Calculations with RPBE+D3, run in GPAW, provide the band gap and ionisation energy of the 6 films that contain gallium below. A separate method, PBEsol, supplies the relaxed crystal structures used here.

```
crystal,crystal structure,film,band gap (eV),ionisation energy (eV)
Ga2O3(0001),R-3c,6.7 Å,3.2,7.19
GaP(11-20),wurtzite,7.7 Å,1.9,5.42
GaAlAs2(11-20),R3m,8.0 Å,1.1,4.98
GaInAsN(11-20),P3m1,7.5 Å,0.7,4.97
GaInSbN(11-20),P3m1,7.7 Å,0.2,4.29
GaIn2Sb3(11-20),P3m1,6.8 Å,0.2,4.35
```

Averaged over the 3 crystals that contain indium, the band gap is 0.4 eV. The remaining crystals average 2.1 eV. The table shows a tendency for the ionisation energy to be higher when the band gap is larger.